## Crystals of space group Fm-3m, calculated density, lattice parameter a and band gap

The density, lattice parameter a and band gap below were calculated for 8 crystals of space group Fm-3m with PBEsol+U, using Quantum ESPRESSO 7.5. Unlike the other columns, mean atomic mass is taken from the formula rather than calculated.

| crystal | mean atomic mass (u) | density (g/cm³) | a (Å) | band gap (eV) |
|---|---|---|---|---|
| Sr2TiMnO6 | 37.4 | 5.45 | 7.6958 | 0.96 |
| Ba2TiMnO6 | 47.3 | 6.39 | 7.8963 | 0.61 |
| Sr2HfTiO6 | 49.8 | 6.45 | 8.0020 | 2.83 |
| Sr2YFeO6 | 41.6 | 5.38 | 8.0089 | 0.82 |
| Ba2TiSnO6 | 53.7 | 6.69 | 8.1080 | 2.89 |
| Ba2HfTiO6 | 59.7 | 7.35 | 8.1405 | 2.73 |
| Rb2KCrF6 | 37.6 | 3.64 | 8.8204 | 3.91 |
| Cs2KCrF6 | 47.1 | 4.34 | 8.9657 | 3.85 |

Crystals with a higher mean atomic mass mostly have a higher density as well. Against this tendency, the mean atomic mass of Cs2KCrF6 exceeds that of Sr2TiMnO6 (47.1 u against 37.4 u), while its density is lower: 4.34 g/cm³ against 5.45 g/cm³.

Although its atoms are heavier, Cs2KCrF6 is less dense than Sr2TiMnO6. They take up more room, 18.018 Å³ per atom compared with 11.395 Å³, and since density is mean atomic mass over volume per atom, this decides it. Mean density: 6.47 g/cm³ for the 5 crystals that contain titanium, 4.45 g/cm³ for the rest.